# Outward shift of the neighbours, maximum shift of a host atom and defect formation energy of point defects in crystals that contain tungsten

Here you find calculated outward shift of the neighbours, maximum shift of a host atom and defect formation energy for 10 point defects in crystals that contain tungsten. The method is PBE+D3(BJ), and the program is VASP 6.6.1.

| crystal | crystal structure | defect | mean outward shift of neighbours (Å) | max. shift of a host atom (Å) | defect formation energy (eV) |
|---|---|---|---|---|---|
| W3MoS8 | P-6m2 | W vacancy (site 1 of 2), cell of 47 atoms | 0.00 | 0.08 | 6.4 |
| W2Mo2TeSe7 | P3m1 | Mo vacancy (next to 6 Se), cell of 35 atoms | −0.02 | 0.05 | 5.4 |
| WMoP2Cl2 | P3m1 | P vacancy (next to 3 Mo), cell of 23 atoms | 0.00 | 0.12 | 2.5 |
| Nb2W2SeS7 | P3m1 | W-on-Nb antisite (next to 6 S), cell of 36 atoms | −0.04 | 0.04 | 0.6 |
| WMoS4 | R3m | Mo vacancy, cell of 23 atoms | −0.02 | 0.04 | 6.9 |
| NbWS4 | R3m | S vacancy (site 1 of 4), cell of 23 atoms | −0.03 | 0.04 | 3.8 |
| WMoTeS3 | P3m1 | Te-on-Mo antisite, cell of 24 atoms | 0.21 | 0.29 | 4.6 |
| WMo3Se4S4 | P3m1 | Mo vacancy (site 1 of 3), cell of 35 atoms | 0.01 | 0.18 | 5.8 |
| WMo3Se5S3 | P3m1 | S vacancy (site 3 of 3), cell of 35 atoms | 0.01 | 0.09 | 3.5 |
| WMoSe4 | P-3m1 | Mo vacancy, cell of 35 atoms | −0.02 | 0.03 | 5.5 |

Of all crystals in the table, the Te-on-Mo antisite in WMoTeS3 has the largest maximum shift of a host atom (0.29 Å). The Mo vacancy in WMoSe4 has the smallest maximum shift of a host atom (0.03 Å). As a rule, a larger maximum shift of a host atom comes with a larger outward shift of the neighbours. There may be exceptions. Compare the W-on-Nb antisite in Nb2W2SeS7 (maximum shift of a host atom 0.04 Å, outward shift of the neighbours −0.04 Å) with the Mo vacancy in WMoSe4 (maximum shift of a host atom 0.03 Å, outward shift of the neighbours −0.02 Å). The W-on-Nb antisite in Nb2W2SeS7 has the larger maximum shift of a host atom, yet the smaller outward shift of the neighbours. The defects are neutral. Their energies are for atoms exchanged with the pure elements.